## Change in volume per atom, maximum atomic spin moment and distance to the site's neighbours for a set of point defects in crystals that contain oxygen

Each row of the table is one of 9 point defects in crystals that contain oxygen, and the columns give its change in volume per atom, maximum atomic spin moment and distance to the site's neighbours. The numbers were calculated in VASP with PBEsol.

```
crystal,crystal structure,defect,change in volume (%),max. spin moment of an atom (μB),mean distance to neighbours (Å)
MgV2O6,C2/m,8.33% N,3.0,0.52,1.7345
MgNi2O4,I4_1/a,12.5% Mn,0.5,2.73,1.9006
ZnN2O6,Pa-3,"Al-doped, cell of 36 atoms",-4.0,0.07,1.9039
MgCr2O4,I4_1/amd,"Zn-doped, cell of 28 atoms",-0.1,2.70,1.9544
Sr2HfCrO6,Fm-3m,"Sc-doped, cell of 40 atoms",2.7,1.61,2.0058
Ba3HfTi2O9,Amm2,5.56% N,0.5,0.49,2.0084
ZnSnO3,C2/m,16.7% N,1.9,0.52,2.0361
HfSiO4,I4_1/amd,"Br-doped, cell of 36 atoms",3.9,0.23,2.4384
LaFeBi2O6,R3,"Pb-doped, cell of 40 atoms",-0.5,3.93,2.5553
```

Within this set, there is no clear link between change in volume per atom and maximum atomic spin moment.